## Comparing mean nearest-neighbour distance and density across crystals that contain carbon

In this section we compare 9 crystals that contain carbon. With SevenNet-0 in SevenNet, we calculate their mean nearest-neighbour distance and density, which the table lists. We do not calculate the mean atomic mass. We take it from the formula of each crystal.

<table>
<tr><th>crystal</th><th>structure</th><th>mean atomic mass (u)</th><th>mean nearest-neighbour distance (Å)</th><th>density (g/cm³)</th></tr>
<tr><td>VC</td><td>rock salt</td><td>31.48</td><td>2.0775</td><td>5.8</td></tr>
<tr><td>MgCd2C3N6</td><td>C2/m</td><td>30.77</td><td>1.5115</td><td>4.0</td></tr>
<tr><td>Ta4CN3</td><td>Cmmm</td><td>97.23</td><td>2.1811</td><td>14.7</td></tr>
<tr><td>Zr3HfC4</td><td>Pm-3m</td><td>62.53</td><td>2.3527</td><td>8.0</td></tr>
<tr><td>Ti2C</td><td>Fd-3m</td><td>35.91</td><td>2.1136</td><td>4.4</td></tr>
<tr><td>Ta4C5</td><td>I4/m</td><td>87.09</td><td>2.1952</td><td>11.8</td></tr>
<tr><td>Si5Ge2C5</td><td>Cm</td><td>28.81</td><td>1.8409</td><td>3.3</td></tr>
<tr><td>Gd3AlC</td><td>Pm-3m</td><td>102.15</td><td>2.6726</td><td>7.1</td></tr>
<tr><td>Si4Ge3C</td><td>P-43m</td><td>42.78</td><td>2.1223</td><td>3.9</td></tr>
</table>

At 2.6726 Å, the mean nearest-neighbour distance of Gd3AlC is the largest mean nearest-neighbour distance in the table. The smallest mean nearest-neighbour distance belongs to MgCd2C3N6, with 1.5115 Å. As a rule, the table shows a higher mean atomic mass for crystals whose mean nearest-neighbour distance is larger. Compared with Ta4CN3, Zr3HfC4 goes against the trend. It has a larger mean nearest-neighbour distance, 2.3527 Å instead of 2.1811 Å, and still its mean atomic mass of 62.53 u is lower than the 97.23 u of Ta4CN3.